The table holds calculated mean nearest-neighbour distance and density of states near the Fermi level of 10 crystals of space group Pmmm. Method: PBE. Program: GPAW.

```
crystal	mean nearest-neighbour distance (Å)	DOS within 0.2 eV of the Fermi level (states/eV per atom)
CuPd3	2.699	1.4
NiPtW2	2.626	0.7
V4Si3Ge	2.490	0.7
CaPdSO	2.308	0.6
TiAl2Mo	2.724	0.6
Ta3As5	2.741	0.6
ZrTaSiGe	2.673	0.5
HfTaNb2Si4	2.620	0.5
Hf4P3C	2.486	0.4
CaAlAgAs2	2.730	0.3
```

The density of states near the Fermi level varies without clear relation to the mean nearest-neighbour distance. The mean nearest-neighbour distance is largest for Ta3As5 (2.741 Å) and smallest for CaPdSO (2.308 Å).